Here are 12 crystals that contain oxygen with their volume per atom and effective electron mass. These values come from PBEsol calculations run in VASP 6.6.1.

```
crystal             volume per atom (Å³)  electron mass (mₑ)
Ba2ZrSnO6 (Fm-3m)                 14.300                 0.5
HfSnPb4Sb2O13 (Cm)                14.272                 0.3
HfO2 (C2/m)                       14.257                 2.6
Sr3ZrSn2O9 (Cmmm)                 13.657                 0.3
SnPbO3 (Imma)                     13.520                 0.9
BaNaZrNbO6 (F-43m)                13.510                 0.5
NaCdCO3F (P-6m2)                  13.156                 0.4
MgSn2O5 (Cmcm)                    13.105                 0.3
ScIn3O6 (Cm)                      12.909                 0.3
BaNaSrClO6 (F-43m)                12.301                 0.5
HfCd2SiO6 (Cm)                    11.024                 0.3
TaInSi2O8 (I-4m2)                 10.630                 1.4
```

In this set, Ba2ZrSnO6 has the largest volume per atom, 14.300 Å³, and TaInSi2O8 the smallest, 10.630 Å³. There is no clear trend linking effective electron mass and volume per atom among the entries here. Splitting the table helps here: 5 crystals contain tin, with a mean volume per atom of 13.771 Å³, while the others average 12.541 Å³.